Using the unnamed code with r2SCAN, we computed the elastic constant C44, lattice parameter a, longitudinal speed of sound and density of 10 crystals with the half-Heusler structure that contain silicon. The table summarizes the results.

```
crystal  C44 (GPa)  a (Å)  longitudinal speed of sound (km/s)  density (g/cm³)
TiNiSi         114   5.54                               7.688             5.26
RuWSi          113   5.79                               5.805            10.70
TiPdSi          88   5.84                               6.323             6.07
HfPtSi          88   6.07                               4.771            11.92
TaNiSi          85   5.63                               5.586             9.97
NbNiSi          83   5.64                               6.652             6.65
ZrPtSi          80   6.11                               5.312             9.17
NbRuSi          68   5.89                               6.106             7.23
CoPtSi          64   5.46                               5.381            11.48
VRuSi           38   5.68                               6.080             6.52
```

On the whole, entries whose density is higher show a lower longitudinal speed of sound. Despite a density of 10.70 g/cm³, higher than the 9.17 g/cm³ of ZrPtSi, RuWSi has a longitudinal speed of sound of 5.805 km/s, which is higher than the 5.312 km/s of ZrPtSi. Averaged over the 3 entries that contain platinum, the density is 10.86 g/cm³. For the rest it is 7.49 g/cm³. In this set, the density is highest for HfPtSi (11.92 g/cm³) and lowest for TiNiSi (5.26 g/cm³).